Electron affinity, ionisation energy and band gap in films that contain bismuth

What follows is a table of 10 films that contain bismuth. For each, the electron affinity, ionisation energy and band gap come from calculations with LAK, carried out in VASP. The atomic positions and cell shapes come from an earlier relaxation with r2SCAN, a different method from the one used for the values themselves.

```
crystal            crystal structure    film  electron affinity (eV)  ionisation energy (eV)  band gap (eV)
KMgBi(100)                    P4/nmm  12.2 Å                     3.0                    3.54          0.500
Ca2AuBi(110)                 Heusler   5.3 Å                     3.1                    3.33          0.236
KBiS2(11-20)                    R-3m   6.1 Å                     3.4                    4.38          1.025
Al2InBi2As(010)                   Cm   8.9 Å                     3.6                    4.60          1.027
InBiTe2(11-20)                  R-3m   9.0 Å                     3.8                    4.13          0.363
TiCoBi(110)             half-Heusler   4.2 Å                     3.8                    4.14          0.323
Ge2BiSbTe5(010)                   Cm  12.1 Å                     3.9                    4.55          0.689
BiSI(010)                       Pnma   6.2 Å                     4.0                    5.80          1.792
Al3GaBiAs3(11-20)                R3m  10.3 Å                     4.0                    4.78          0.764
MgBi2O6(100)                P4_2/mnm   7.3 Å                     7.1                    8.24          1.167
```

There is a general tendency in the table for a higher ionisation energy to go along with a larger electron affinity. Compare KBiS2(11-20) and InBiTe2(11-20): the ionisation energy is higher for KBiS2(11-20) (4.38 eV, against 4.13 eV), while the electron affinity is smaller (3.4 eV, against 3.8 eV). The electron affinity ranges from 3.0 eV for KMgBi(100) up to 7.1 eV for MgBi2O6(100).